The table gives calculated elastic constant C11, formation energy and minimum optical phonon frequency for 13 crystals that contain thallium. The calculations were done in UPET at the PET-OMat-S level.

```
crystal              C11 (GPa)  formation energy (eV/atom)  min. optical phonon at Γ (cm⁻¹)
Rb2GaTlCl6 (P4/mmm)       38.1                      −1.467                           −137.7
MnCrTl2Cl6 (P4/mmm)       56.7                      −1.192                             20.4
TlFe3Se3 (P6_3/m)         32.0                      −0.300                             22.7
Ga2TlCuTe4 (I-42m)        38.7                      −0.173                             20.2
Ga2TlAs3 (I-4m2)          94.7                      −0.157                             37.0
TiMnTlPt (F-43m)          60.6                      −0.062                             99.0
Al2GaTlSb4 (P-4m2)        75.1                      −0.060                             31.5
TlIr2Si2 (P-3m1)         143.8                       0.016                            −37.2
TlIr2Sn2 (P-3m1)         160.3                       0.036                             54.6
TlIr2Ge2 (P-3m1)         138.2                       0.091                             17.9
TlCo3N (Pm-3m)           285.2                       0.141                            132.1
InTlSbN (P3m1)            77.7                       0.239                             23.9
TlIr2Pb2 (P-3m1)         120.3                       0.354                             47.1
```

Of all the crystals in the table, TlCo3N has the highest elastic constant C11 (285.2 GPa) and TlFe3Se3 the lowest (32.0 GPa). When we compare the formation energy with the elastic constant C11, we see that a higher formation energy usually comes with a higher elastic constant C11. This does not hold for InTlSbN and TlIr2Si2, though: the formation energy of InTlSbN is higher (0.239 eV/atom compared with 0.016 eV/atom), yet its elastic constant C11 is lower than that of TlIr2Si2 (77.7 GPa compared with 143.8 GPa). The series TlIr2Si2 143.8 GPa, TlIr2Ge2 138.2 GPa, TlIr2Sn2 160.3 GPa, TlIr2Pb2 120.3 GPa swaps one element for the next one down its group, and the elastic constant C11 goes up at some steps and down at others.

Negative entries in this phonon table are imaginary frequencies written with a minus sign. They show that the structure isn't stable as it is.